## Table of bulk modulus and mean nearest-neighbour distance for crystals with the rock-salt structure

In the following table, 10 crystals with the rock-salt structure are compared by their bulk modulus and mean nearest-neighbour distance, as calculated with RPBE in VASP 6.6.1.

| crystal | bulk modulus (GPa) | mean nearest-neighbour distance (Å) |
|---|---|---|
| AlN | 242.65 | 2.05 |
| CrN | 206.41 | 2.10 |
| NbN | 295.60 | 2.22 |
| ScN | 186.40 | 2.28 |
| HfN | 258.24 | 2.28 |
| ZrN | 238.52 | 2.31 |
| AlAs | 77.07 | 2.67 |
| PbS | 49.14 | 3.03 |
| GeTe | 44.51 | 3.04 |
| SnTe | 36.74 | 3.24 |

The largest mean nearest-neighbour distance belongs to SnTe (3.24 Å), the smallest to AlN (2.05 Å). As a rule, though with some exceptions, the bulk modulus is lower for crystals whose mean nearest-neighbour distance is larger. The tendency does not hold for HfN and CrN: HfN has the larger mean nearest-neighbour distance of the two, 2.28 Å against 2.10 Å, but its bulk modulus, 258.24 GPa, is higher than that of CrN, 206.41 GPa.